Calculated ionisation energy, mean nearest-neighbour distance, minimum direct gap and surface energy of films with (010) faces

For 8 films with (010) faces, the ionisation energy, mean nearest-neighbour distance, minimum direct gap and surface energy were calculated with PBEsol using GPAW, and the results are collected in the table below.

\begin{tabular}{lrrrrrr}
\hline
crystal & crystal structure & film & ionisation energy (eV) & mean nearest-neighbour distance (Å) & minimum direct gap (eV) & surface energy (J/m²) \\
\hline
In3SbAsP(010) & Cm & 6.5 Å & 4.90 & 2.601 & 0.7 & 0.57 \\
Al4AsP3(010) & Cm & 9.8 Å & 5.62 & 2.358 & 1.1 & 0.94 \\
InAlN2(010) & Pmc2\_1 & 17.3 Å & 5.24 & 1.949 & 1.2 & 1.63 \\
Ga2Se3(010) & Cc & 17.5 Å & 5.37 & 2.386 & 1.3 & 0.41 \\
La2MgTiO6(010) & P2\_1/c & 11.1 Å & 5.80 & 2.027 & 3.0 & 1.17 \\
RbHfAgTe3(010) & P2\_1/m & 12.5 Å & 4.69 & 2.873 & 1.0 & 0.34 \\
In6AsP5(010) & Cm & 12.5 Å & 5.12 & 2.532 & 0.9 & 0.70 \\
GeSnN2(010) & Ima2 & 11.5 Å & 4.51 & 1.930 & 1.1 & 1.20 \\
\hline
\end{tabular}

Of the crystals in the table, InAlN2(010) has the highest surface energy (1.63 J/m²) and RbHfAgTe3(010) the lowest (0.34 J/m²). In most cases, a larger mean nearest-neighbour distance is accompanied by a lower surface energy. Compared with Ga2Se3(010), In3SbAsP(010) has the larger mean nearest-neighbour distance (2.601 Å against 2.386 Å) and nevertheless the higher surface energy (0.57 J/m² against 0.41 J/m²), contrary to the tendency. A similar mean nearest-neighbour distance, 2.358 Å for Al4AsP3(010) and 2.386 Å for Ga2Se3(010), does not imply a similar surface energy: the values are 0.94 J/m² and 0.41 J/m².